The table below gives calculated density of states near the Fermi level, band gap and mean nearest-neighbour distance for 15 crystals that contain selenium, obtained with r2SCAN as implemented in GPAW 26.7.0.

| crystal | structure | DOS within 0.2 eV of the Fermi level (states/eV per atom) | band gap (eV) | mean nearest-neighbour distance (Å) |
|---|---|---|---|---|
| TlAgSe2 | I-4m2 | 0.62 | 0.000 | 2.7469 |
| TlSe | P6_3/mmc | 0.49 | 0.000 | 2.9082 |
| TeSe3 | R-3c | 0.48 | 0.000 | 2.8210 |
| GaAgTeSe | P4mm | 0.38 | 0.000 | 2.8574 |
| Pd3Pb2Se2 | R-3m | 0.37 | 0.000 | 2.6182 |
| Au3AsSe4 | I-42m | 0.35 | 0.000 | 2.5135 |
| MgHg2Se2S | P3m1 | 0.32 | 0.000 | 2.7635 |
| NaGaTeSe | P4mm | 0.31 | 0.000 | 2.9932 |
| Cs4Si3Se3 | Fmm2 | 0.27 | 0.000 | 2.8774 |
| Cu3SbSe4 | I-42m | 0.24 | 0.000 | 2.4300 |
| Cu3AsSe2S2 | Cmm2 | 0.22 | 0.000 | 2.3478 |
| Li6SeC | P-6m2 | 0.08 | 0.000 | 2.1836 |
| Mn2Cd2Te3Se | P3m1 | 0.06 | 0.000 | 2.9051 |
| GaInSe2 | R3m | 0.06 | 0.000 | 2.8054 |
| Mg3SnTe2Se2 | Pmmm | 0.04 | 0.000 | 2.8751 |

Across these entries, mean nearest-neighbour distance does not follow density of states near the Fermi level in any obvious way. Of the crystals listed, Li6SeC has the smallest mean nearest-neighbour distance (2.1836 Å) and NaGaTeSe the largest (2.9932 Å).